The following Poisson's ratio, elastic constant C44, minimum direct gap and mean nearest-neighbour distance values were obtained from Quantum ESPRESSO 7.5 calculations with LDA. The set comprised 9 crystals of space group R-3m.

```
crystal  Poisson's ratio  C44 (GPa)  minimum direct gap (eV)  mean nearest-neighbour distance (Å)
Mg3ZnO4             0.25      97.02                    3.619                                2.081
Ca2PCl              0.24      27.13                    1.405                                2.808
Ca2PBr              0.24      26.02                    1.510                                2.848
Ca2PI               0.24      25.13                    1.606                                2.910
LiSbTe2             0.25      24.73                    0.673                                2.956
Ba2AsCl             0.26      24.24                    0.801                                3.204
MgCl2               0.27       5.93                    5.365                                2.469
MgHgO2              0.38       4.78                    2.272                                1.989
CaCN2               0.41       3.20                    4.128                                1.522
```

As a rule, where the Poisson's ratio was higher, the elastic constant C44 was lower. Mg3ZnO4 and Ca2PI went against this trend. Mg3ZnO4 had the higher Poisson's ratio of the two (0.25 against 0.24), yet its elastic constant C44 was higher: 97.02 GPa against 25.13 GPa.